Table: volume per atom, density of states at the Fermi level and density of crystals of space group P-62m

For 9 crystals of space group P-62m, the volume per atom, density of states at the Fermi level and density were calculated with PBE using VASP, and the results are collected in the table below.

| crystal | volume per atom (Å³) | DOS at the Fermi level (states/eV per atom) | density (g/cm³) |
|---|---|---|---|
| Ni6Sn2B | 12.7 | 0.507 | 8.7 |
| VN | 9.3 | 0.312 | 5.8 |
| Ti3Co3SiGe2 | 13.5 | 0.889 | 6.8 |
| AlNi6Sn2 | 13.6 | 0.615 | 8.4 |
| RuMoSi | 14.2 | 1.227 | 8.8 |
| Ti3Mo3SiGe2 | 15.6 | 0.869 | 7.1 |
| Ni6Pb2B | 13.7 | 0.539 | 10.5 |
| AlRu3W3Si2 | 14.6 | 0.700 | 11.9 |
| Ti6Si2B | 14.7 | 0.609 | 4.4 |

The density of states at the Fermi level and the density do not appear to be related in any clear way for these crystals. Of the crystals in the table, 3 contain titanium. Their mean density is 6.1 g/cm³, whereas that of the rest is 9.0 g/cm³. Not all of these crystals are necessarily obtainable in practice. Some exist only on paper, and calculations like these cannot settle the question.